## Computed density and mean nearest-neighbour distance of crystals of space group P-3m1 that contain indium

The values of density and mean nearest-neighbour distance below were calculated, not measured. They cover 14 crystals of space group P-3m1 that contain indium and were obtained with PET-OMat-S in UPET. Unlike the other columns, the mean atomic mass follows from the formula and was not calculated.

```
crystal,density (g/cm³),mean atomic mass (u),mean nearest-neighbour distance (Å)
ScInCu2O4,5.341,44,1.924
InAgB2C2,6.529,45,2.012
InAlN2,5.442,42,2.024
YInN2,6.926,58,2.399
Y2InN3,6.539,56,2.415
Mn3Ga2InNi6,8.415,64,2.481
Zr4In2CN,7.120,78,2.504
Al7InP8,3.385,34,2.525
In4Cu7Au,9.645,92,2.641
In3Ni2,8.436,92,2.642
In3Pt2,11.708,147,2.760
In3Pd2,8.890,111,2.778
In2CuAuSn4,7.565,121,2.826
La2MgIn9,6.864,111,3.262
```

On the whole, the mean atomic mass follows the mean nearest-neighbour distance upward. The tendency does not hold for Al7InP8 and YInN2. Al7InP8 has a larger mean nearest-neighbour distance (2.525 Å vs. 2.399 Å). Its mean atomic mass is nonetheless lower (34 u vs. 58 u). The mean nearest-neighbour distance in In3Ni2 2.642 Å, In3Pd2 2.778 Å, In3Pt2 2.760 Å is not monotonic. Yet only one element changes, down its group.